# Calculated mean nearest-neighbour distance, density and minimum direct gap for crystals that contain sulfur

Calculated here with PBE+D3(BJ) in GPAW 26.7.0: mean nearest-neighbour distance, density and minimum direct gap of 7 crystals that contain sulfur, one row per crystal.

```json
[
  {"crystal": "Sn3Se5S", "structure": "Cm", "mean nearest-neighbour distance (Å)": 2.68, "density (g/cm³)": 5.782, "minimum direct gap (eV)": 0.601},
  {"crystal": "MoSeS", "structure": "Pm", "mean nearest-neighbour distance (Å)": 2.44, "density (g/cm³)": 6.200, "minimum direct gap (eV)": 1.330},
  {"crystal": "TiSn2S6", "structure": "P-3m1", "mean nearest-neighbour distance (Å)": 2.52, "density (g/cm³)": 4.181, "minimum direct gap (eV)": 0.589},
  {"crystal": "YBiSe2S", "structure": "R3m", "mean nearest-neighbour distance (Å)": 2.78, "density (g/cm³)": 6.044, "minimum direct gap (eV)": 1.178},
  {"crystal": "Sn3Se4S2", "structure": "P3m1", "mean nearest-neighbour distance (Å)": 2.67, "density (g/cm³)": 5.559, "minimum direct gap (eV)": 0.899},
  {"crystal": "AlGaIn2Se3S", "structure": "P3m1", "mean nearest-neighbour distance (Å)": 2.53, "density (g/cm³)": 4.760, "minimum direct gap (eV)": 0.637},
  {"crystal": "Ga4Te2SeS", "structure": "Cm", "mean nearest-neighbour distance (Å)": 2.48, "density (g/cm³)": 5.050, "minimum direct gap (eV)": 0.546}
]
```

Set side by side, density and minimum direct gap mostly move in the same direction, a higher density going with a larger minimum direct gap. An exception is Sn3Se5S against Sn3Se4S2. Its density is higher (5.782 g/cm³ against 5.559 g/cm³), yet its minimum direct gap is smaller (0.601 eV against 0.899 eV). At the top of the range sits MoSeS, with a minimum direct gap of 1.330 eV. Ga4Te2SeS is at the bottom with 0.546 eV.